Formation energy, density of states near the Fermi level and mean nearest-neighbour distance for a set of crystals that contain aluminium

For 12 crystals that contain aluminium, the formation energy, density of states near the Fermi level and mean nearest-neighbour distance were computed with PBEsol, using VASP. The results are given in the table.

| crystal | structure | formation energy (eV/atom) | DOS within 0.2 eV of the Fermi level (states/eV per atom) | mean nearest-neighbour distance (Å) |
|---|---|---|---|---|
| Al2NiCu5 | R-3m | -0.2076 | 0.32 | 2.468 |
| AlWN2 | R-3m | -0.8199 | 0.25 | 2.045 |
| Al3Ag | P-3m1 | -0.0192 | 0.33 | 2.820 |
| Al2GaSbN4 | P-42m | -0.4848 | 0.30 | 1.972 |
| Al2CoIr | Heusler | -0.7931 | 0.39 | 2.529 |
| MnAl2ReGe2 | P-4m2 | -0.1231 | 0.38 | 2.532 |
| Ti3Al4Ni2 | C222 | -0.2034 | 0.88 | 2.538 |
| AlBSb2 | P3m1 | 0.3429 | 0.11 | 2.408 |
| Al2Si | P6_222 | 0.1074 | 0.41 | 2.723 |
| Ta2Al3Pt | R-3m | -0.5971 | 0.44 | 2.637 |
| Al2Au2C3 | R3m | 0.8292 | 0.41 | 2.006 |
| AlSbPN | R3m | -0.2803 | 0.23 | 2.093 |

In this table there is no clear relation between the mean nearest-neighbour distance and the formation energy. Al2CoIr and MnAl2ReGe2 have nearly the same mean nearest-neighbour distance (2.529 Å and 2.532 Å) but clearly different formation energies: -0.7931 eV/atom and -0.1231 eV/atom.